Computed band gaps for a set of crystals with the spinel structure that contain oxygen

For 6 crystals with the spinel structure that contain oxygen, the band gaps were calculated with optB86b-vdW using VASP 6.6.1, and the results are collected in the table below. Structural relaxation was carried out separately, using PBEsol, before the properties were calculated. The mean atomic mass column is taken from the formula rather than from the calculations.

```
crystal  mean atomic mass (u)  band gap (eV)
ZnAl2O4                    26          4.122
ZnIn2O4                    51          1.355
In2CdO4                    58          1.045
GeFe2O4                    35          0.000
Fe2CoO4                    34          0.000
Al2CuO4                    26          0.000
```

Sorting by mean atomic mass does not bring the band gap into any recognisable order.